We calculated the c-axis lattice thermal conductivity at 300 K, shear modulus and Poisson's ratio of 12 crystals that contain silicon with PBEsol in the unnamed plane-wave code, and the table collects the results.

| crystal | structure | c-axis lattice thermal conductivity at 300 K (W/(m K)) | shear modulus (GPa) | Poisson's ratio |
|---|---|---|---|---|
| Si3N4 | P6_3/m | 256.53 | 117.89 | 0.29 |
| SiO2 | rutile | 113.85 | 209.30 | 0.21 |
| Si3Ge3N8 | R-3m | 48.12 | 209.17 | 0.19 |
| SiGe | R-3m | 46.03 | 56.02 | 0.22 |
| Si7Ge5 | P3m1 | 27.27 | 57.86 | 0.22 |
| Si3Ge11 | R3m | 25.74 | 52.57 | 0.21 |
| Si5Sn | P3m1 | 21.25 | 45.94 | 0.26 |
| MgSiO3 | R3c | 18.95 | 147.75 | 0.24 |
| Mg3ZnSi2O8 | R-3m | 14.55 | 107.60 | 0.26 |
| Zn2SiGeSb4 | I-4 | 14.12 | 30.52 | 0.26 |
| CdSiAs2 | I-42d | 6.28 | 32.44 | 0.29 |
| CdAg2SiTe4 | I-42m | 1.24 | 15.05 | 0.36 |

Of all entries, Si3N4 has the highest c-axis lattice thermal conductivity at 300 K (256.53 W/(m K)) and CdAg2SiTe4 has the lowest (1.24 W/(m K)). The c-axis lattice thermal conductivity at 300 K and the shear modulus tend to rise together: a higher c-axis lattice thermal conductivity at 300 K usually means a higher shear modulus. For SiGe and MgSiO3, the c-axis lattice thermal conductivity at 300 K is 46.03 W/(m K) and 18.95 W/(m K), and the shear modulus is 56.02 GPa and 147.75 GPa. Here the crystal with the higher c-axis lattice thermal conductivity at 300 K has the lower shear modulus, against the tendency. Whether every crystal listed here can actually be made is not settled by these calculations, and some are purely hypothetical.